**Product of resistivity and mean free path, phonon-limited resistivity at 300 K, c-axis Drude plasma energy and density of states near the Fermi level of crystals of space group P4/mmm**

The table lists product of resistivity and mean free path, phonon-limited resistivity at 300 K, c-axis Drude plasma energy and density of states near the Fermi level for 15 crystals of space group P4/mmm, calculated with PBEsol in the unnamed plane-wave code.

```
crystal  resistivity × mean free path (×10⁻¹⁶ Ω m²)  resistivity from phonons at 300 K (μΩ cm)  c-axis Drude plasma energy (eV)  DOS within 0.2 eV of the Fermi level (states/eV per atom)
WMo2                                            6.7                                          6                             7.91                                                        0.5
ZnNi                                            9.6                                          4                             7.91                                                        0.3
In4AuPd                                        10.7                                          7                             7.22                                                        0.3
TiW3                                            6.9                                          6                             6.92                                                        0.7
Rh2WMo                                          7.5                                          7                             6.65                                                        0.5
HfNbC2                                         10.0                                         19                             6.47                                                        0.3
CuPt                                            6.6                                          7                             6.33                                                        1.0
TiTaC2                                          9.3                                         14                             6.28                                                        0.3
TiNbC2                                          9.6                                         16                             6.02                                                        0.3
TiVC2                                           9.3                                         28                             5.62                                                        0.4
TiGa2Ag                                        13.8                                         15                             5.29                                                        0.4
CoNiSi2                                         8.9                                         35                             5.11                                                        0.5
TiAg3                                           8.8                                         20                             4.67                                                        0.8
Lu2Y2O                                         13.1                                         53                             3.45                                                        1.1
Ta3Ru2W                                        13.1                                         57                             3.03                                                        0.6
```

Of all entries, Ta3Ru2W shows the highest phonon-limited resistivity at 300 K (57 μΩ cm) and ZnNi the lowest (4 μΩ cm). The table shows phonon-limited resistivity at 300 K falling as c-axis Drude plasma energy rises. Crystals with a higher c-axis Drude plasma energy mostly have a lower phonon-limited resistivity at 300 K.

The tendency does not hold for HfNbC2 and TiTaC2. Despite a higher c-axis Drude plasma energy (6.47 eV against 6.28 eV), HfNbC2 has a higher phonon-limited resistivity at 300 K, 19 μΩ cm against 14 μΩ cm. In the series TiVC2 28 μΩ cm, TiNbC2 16 μΩ cm, TiTaC2 14 μΩ cm, each step down the group gives a lower value of phonon-limited resistivity at 300 K.